Calculated minimum optical phonon frequency, lattice parameter a and maximum zone-centre phonon frequency without LO shift of crystals with the Heusler structure that contain germanium

MACE 0.3.16 calculations with MACE-MPA-0 provided the minimum optical phonon frequency, lattice parameter a and maximum zone-centre phonon frequency without LO shift of the 11 crystals with the Heusler structure that contain germanium in the table.

```
crystal  min. optical phonon at Γ (cm⁻¹)   a (Å)  max. phonon at Γ, no LO shift (cm⁻¹)
CrCo2Ge                              178  5.7597                                   207
LiCo2Ge                              188  5.6352                                   420
MgNi2Ge                              128  5.9291                                   299
TiCo2Ge                              185  5.8043                                   246
LiAg2Ge                               89  6.4166                                   312
TaRuGe2                               47  6.2912                                   164
InNi2Ge                               78  6.1472                                   167
VRuGe2                                59  6.1005                                   139
Ni2AuGe                              124  6.0046                                   166
Ni2SiGe                               82  5.8016                                   216
Ni2HgGe                              102  6.1470                                   148
```

- The table shows a tendency for the lattice parameter a and the minimum optical phonon frequency to vary in opposite directions.
- LiAg2Ge and VRuGe2 are one exception. LiAg2Ge has the larger lattice parameter a of the two, 6.4166 Å compared with 6.1005 Å, while its minimum optical phonon frequency, 89 cm⁻¹, is higher than that of VRuGe2, 59 cm⁻¹.
- LiAg2Ge has the largest lattice parameter a in the table, 6.4166 Å. The smallest value, 5.6352 Å, belongs to LiCo2Ge.